This table covers 6 crystals that contain copper. Its columns give the minimum direct gap and mean nearest-neighbour distance. The numbers come from r2SCAN calculations run in VASP. One column is different from the others. The mean atomic mass comes from the formula, not from the calculations.

| crystal | minimum direct gap (eV) | mean nearest-neighbour distance (Å) | mean atomic mass (u) |
|---|---|---|---|
| CsCuBr3 (C222_1) | 0.5 | 2.668 | 87.23 |
| HfCu2HgSeS3 (Cm) | 0.8 | 2.370 | 85.17 |
| Cu4ICl3 (P-43m) | 1.0 | 2.371 | 60.93 |
| Zn2Cu4SiGeS8 (C2) | 1.3 | 2.234 | 46.38 |
| AlCuS2 (I-42d) | 2.3 | 2.272 | 38.66 |
| Li2VCuS4 (P-42m) | 1.7 | 2.257 | 32.08 |

A pattern appears when we sort by mean atomic mass. As the mean atomic mass becomes higher, the mean nearest-neighbour distance mostly becomes larger. Some crystals may break the pattern. The trend has exceptions, and HfCu2HgSeS3 and Cu4ICl3 are one example. HfCu2HgSeS3 has a higher mean atomic mass than Cu4ICl3 (85.17 u versus 60.93 u). Still, the mean nearest-neighbour distance of HfCu2HgSeS3 is smaller (2.370 Å versus 2.371 Å). The mean nearest-neighbour distance is largest for CsCuBr3. Its value is 2.668 Å. The mean nearest-neighbour distance is smallest for Zn2Cu4SiGeS8. Its value is 2.234 Å.